# Shear modulus, density and bulk modulus across crystals that contain selenium

What follows are the calculated shear modulus, density and bulk modulus of 14 crystals that contain selenium. The method was PET-OMat-S, and the program was UPET 0.3.1.

| crystal | shear modulus (GPa) | density (g/cm³) | bulk modulus (GPa) |
|---|---|---|---|
| FePb2TeSe2 (P3m1) | 19 | 7.76 | 47.9 |
| Pb2SeS (P4/mmm) | 24 | 7.63 | 51.4 |
| Hg3SeS2 (P31m) | 15 | 7.30 | 45.5 |
| GePbTeSe (P4/mmm) | 23 | 6.81 | 45.9 |
| GaCuHg2Se4 (I-4) | 19 | 6.70 | 50.1 |
| Cd2Hg3Te4Se (Cm) | 14 | 6.65 | 34.1 |
| BiAsSe4 (Cm) | 10 | 6.04 | 28.6 |
| PtSn3Se8 (R-3m) | 19 | 6.02 | 30.7 |
| In8Ge2Sb4SeS (Amm2) | 18 | 5.17 | 39.6 |
| Cd8TeSe4S3 (R3m) | 15 | 5.11 | 45.4 |
| Zn3CdSe2S2 (Fmm2) | 26 | 4.73 | 58.2 |
| Sr3Te2Se (P-6m2) | 19 | 4.59 | 33.9 |
| Mg2ScSe3F (P-6m2) | 36 | 4.41 | 73.4 |
| MgZnCd2Se2S2 (Fmm2) | 20 | 4.35 | 51.8 |

Mg2ScSe3F has the highest shear modulus in the table. The lowest belongs to BiAsSe4. Look down the table, and a pattern appears. A higher bulk modulus generally goes with a higher shear modulus. The tendency does not hold for Hg3SeS2 and PtSn3Se8. Of the two, Hg3SeS2 has the higher bulk modulus, at 45.5 GPa compared with 30.7 GPa. But its shear modulus of 15 GPa is lower than the 19 GPa of PtSn3Se8.

Not all of these crystals are known to be makeable. Calculations of this kind cannot settle that, and some exist only on paper.